### Computed defect formation energy and maximum gap near the Fermi level for point defects in crystals that contain aluminium

For 16 point defects in crystals that contain aluminium, the table gives the defect formation energy and maximum gap near the Fermi level as obtained from PBEsol calculations carried out with Quantum ESPRESSO 7.5.

```
crystal       crystal structure                                                                               defect  defect formation energy (eV)  max. gap near the Fermi level (eV)
LaAlO3                     Imma                                                         Al vacancy, cell of 39 atoms                          12.2                                 3.7
Al3BN4                    P-42m  Al vacancy (site 2 of 2), +2.4% biaxial strain in the (001) plane, cell of 31 atoms                           7.6                                 2.3
GaAlN2                     C222            N interstitial, −1.5% biaxial strain in the (110) plane, cell of 33 atoms                           5.0                                 1.3
YAl2N3                   Cmc2_1                                            N vacancy (5-fold site), cell of 35 atoms                           4.8                                 1.4
LiAlBr4                    Cmmm                                                         Li vacancy, cell of 47 atoms                           3.6                                 2.5
Al3GaO6                      R3                                    Ga-on-Al antisite (site 2 of 3), cell of 40 atoms                           3.0                                 4.7
Al3Ga2AsP4                   Cm                                     P-on-Al antisite (site 2 of 3), cell of 30 atoms                           2.9                                 0.8
AlGa5PN5                     R3                                      P-on-N antisite (site 3 of 3), cell of 24 atoms                           2.4                                 0.8
SrAl4O7                    C2/c                                                    Sr interstitial, cell of 25 atoms                           2.0                                 2.5
Al8SbAs7                     Pm                                    Sb-on-As antisite (site 6 of 7), cell of 32 atoms                           0.8                                 1.1
MgZnAl2Ga2O8               Imm2                                                  Mg-on-Ga antisite, cell of 28 atoms                           0.6                                 3.7
GaAlP2                      R3m                                                    Li interstitial, cell of 33 atoms                           0.3                                 1.3
AlGaIn2O6                    Cm                                    Ga-on-In antisite (site 1 of 2), cell of 30 atoms                          −0.4                                 1.9
ScAl3In2N6                 P3m1                                                     O interstitial, cell of 37 atoms                          −1.1                                 0.9
AlIn3O6                      R3                                    Al-on-In antisite (site 1 of 3), cell of 40 atoms                          −2.9                                 1.7
ScAlIn2O6                    R3                                    Sc-on-In antisite (site 1 of 2), cell of 40 atoms                          −4.8                                 3.0
```

No clear trend links the maximum gap near the Fermi level to the defect formation energy among the entries listed.

We treat the defects as neutral and give their energies for the exchange of atoms with the pure elements.